The values in the table were obtained from LDA calculations in VASP 6.6.1 and cover the density of states near the Fermi level and Fermi velocity of 7 crystals that contain boron. Before these calculations, the structures were relaxed with PBEsol. The column for mean atomic mass was filled in from the formulas, not from the calculations.

| crystal | structure | mean atomic mass (u) | DOS within 0.2 eV of the Fermi level (states/eV per atom) | mean Fermi velocity (×10⁵ m/s) |
|---|---|---|---|---|
| FeB | Cmcm | 33.33 | 0.861 | 2.3 |
| MnB | Cmcm | 32.87 | 0.843 | 2.2 |
| CrB | Cmcm | 31.40 | 0.678 | 3.3 |
| CoNiB2 | Amm2 | 34.81 | 0.512 | 3.4 |
| MoB | Cmcm | 53.38 | 0.440 | 5.9 |
| TaB2 | P6/mmm | 67.52 | 0.315 | 9.1 |
| AlBSbAs | P3m1 | 58.62 | 0.255 | 5.3 |

On the whole, the density of states near the Fermi level was lower where the Fermi velocity was higher, although the tendency was not strict. The tendency did not hold for FeB and MnB. Although the Fermi velocity of FeB was higher (2.3 ×10⁵ m/s, compared with 2.2 ×10⁵ m/s), its density of states near the Fermi level came out higher (0.861 states/eV per atom, compared with 0.843 states/eV per atom). Of the crystals in the table, FeB had the highest density of states near the Fermi level, at 0.861 states/eV per atom, and AlBSbAs the lowest density of states near the Fermi level, at 0.255 states/eV per atom.